The table lists outward shift of the neighbours and maximum shift of a host atom for 9 point defects in crystals that contain sulfur. All values were calculated with PET-MAD-S 1.6 in UPET.

```
crystal     crystal structure                                                      defect  mean outward shift of neighbours (Å)  max. shift of a host atom (Å)
As2S3                       –            S vacancy (site 1 of 6), sheet, cell of 19 atoms                                 -0.37                           1.17
Mg3CdTeS3                P3m1         S vacancy (next to 3 Cd and 1 Mg), cell of 31 atoms                                 -0.17                           0.82
CdZnS2                    R3m  Zn-on-S antisite (next to 3 Cd and 1 Zn), cell of 28 atoms                                 -0.06                           0.61
Ge2Se3S                    C2                  Se vacancy (site 2 of 2), cell of 47 atoms                                 -0.36                           0.61
Li2In2SeS3                 C2                                Se vacancy, cell of 47 atoms                                 -0.09                           0.58
Cd5HgS6                  P3m1                  Cd vacancy (site 3 of 5), cell of 35 atoms                                 -0.11                           0.19
Cd2SeS                 P4/mmm                                 S vacancy, cell of 31 atoms                                  0.19                           0.19
Cd3TeSeS                 P3m1           Te-on-Se antisite (site 2 of 2), cell of 36 atoms                                  0.13                           0.16
TaNbW2S8                    –                   Ta-on-W antisite, sheet, cell of 36 atoms                                  0.04                           0.05
```

Outward shift of the neighbours and maximum shift of a host atom tend to move in opposite directions. Where the outward shift of the neighbours is larger, the maximum shift of a host atom is mostly smaller. An example that breaks the trend is the Zn-on-S antisite in CdZnS2, whose outward shift of the neighbours of -0.06 Å is larger than the -0.11 Å of the Cd vacancy in Cd5HgS6, but whose maximum shift of a host atom of 0.61 Å is larger than the 0.19 Å of the Cd vacancy in Cd5HgS6. The largest maximum shift of a host atom is that of the S vacancy in As2S3, at 1.17 Å. The smallest maximum shift of a host atom is that of the Ta-on-W antisite in TaNbW2S8, at 0.05 Å.